### Minimum direct gaps of crystals of two elements

Calculated values only: minimum direct gaps of 17 crystals of two elements, obtained with FLEUR at the LDA level. The crystal structures were relaxed beforehand with PBEsol. The column for mean atomic mass is taken from the formula of each crystal.

<table>
<tr><th>crystal</th><th>structure</th><th>mean atomic mass (u)</th><th>minimum direct gap (eV)</th></tr>
<tr><td>InP</td><td>zinc blende</td><td>72.9</td><td>0.43</td></tr>
<tr><td>MgTe3</td><td>P-42_1m</td><td>101.8</td><td>0.54</td></tr>
<tr><td>ZrS2</td><td>P4_2/nmc</td><td>51.8</td><td>0.75</td></tr>
<tr><td>InCl</td><td>Cmcm</td><td>75.1</td><td>1.08</td></tr>
<tr><td>ZnSe</td><td>P6_3mc</td><td>72.2</td><td>1.12</td></tr>
<tr><td>Ca3P2</td><td>P-3m1</td><td>36.4</td><td>1.56</td></tr>
<tr><td>CeO2</td><td>fluorite</td><td>57.4</td><td>2.07</td></tr>
<tr><td>Na2S</td><td>antifluorite</td><td>26.0</td><td>2.30</td></tr>
<tr><td>ZnO</td><td>rock salt</td><td>40.7</td><td>2.32</td></tr>
<tr><td>MgSe</td><td>zinc blende</td><td>51.6</td><td>2.41</td></tr>
<tr><td>CaSe</td><td>rock salt</td><td>59.5</td><td>2.79</td></tr>
<tr><td>KH</td><td>rock salt</td><td>20.1</td><td>3.06</td></tr>
<tr><td>ZnF2</td><td>rutile</td><td>34.5</td><td>3.38</td></tr>
<tr><td>BP</td><td>zinc blende</td><td>20.9</td><td>3.39</td></tr>
<tr><td>SrH2</td><td>Pnma</td><td>29.9</td><td>3.57</td></tr>
<tr><td>ZrO2</td><td>P2_1/c</td><td>41.1</td><td>3.60</td></tr>
<tr><td>Sc2O3</td><td>P-3m1</td><td>27.6</td><td>3.82</td></tr>
</table>

Of all entries, Sc2O3 has the largest minimum direct gap (3.82 eV) and InP the smallest (0.43 eV). The mean atomic mass mostly runs against the minimum direct gap here, with some exceptions. Compare ZrO2 with Na2S. The minimum direct gap of ZrO2 is 3.60 eV, that of Na2S 2.30 eV, and yet the mean atomic mass of ZrO2 (41.1 u) is higher than that of Na2S (26.0 u).